The table below contains 14 crystals that contain zinc, together with their effective electron mass and volume per atom as calculated in the unnamed plane-wave code with r2SCAN.

```
crystal             electron mass (mₑ)  volume per atom (Å³)
ZnCd3Hg2Te6 (P3m1)               0.049                 34.23
ZnCdTe2 (P-4m2)                  0.101                 31.79
Zn2CdTe2S (Cm)                   0.126                 27.20
ZnHgSe2 (Pmn2_1)                 0.044                 25.85
Zn3HgTeS3 (Cm)                   0.130                 23.12
Mg2ZnCd2S5 (Imm2)                0.221                 23.05
CdZnS2 (P3m1)                    0.177                 22.38
MgZnSiGeP4 (I-4)                 0.490                 20.44
ZnCdHgO3 (C2/m)                  0.262                 13.23
Mg2Zn3CdO6 (R3)                  0.250                 12.44
HfZn4SiO8 (I-4)                  0.359                 12.39
Ta2ZnCd3N6 (C2/m)                0.667                 12.24
Sc2Zn2GaInO8 (Cm)                0.287                 12.10
MgZnC2N4 (P2/m)                  0.593                 10.72
```

The volume per atom is largest for ZnCd3Hg2Te6, at 34.23 Å³, and smallest for MgZnC2N4, at 10.72 Å³. The table shows a tendency for the volume per atom to be smaller in crystals whose effective electron mass is larger. The tendency does not hold for every pair. For ZnCdTe2, the effective electron mass is larger than for ZnHgSe2 (0.101 mₑ and 0.044 mₑ), but the volume per atom is larger (31.79 Å³ and 25.85 Å³). For the 4 crystals that contain tellurium, the volume per atom averages 29.09 Å³. The other crystals average 16.48 Å³.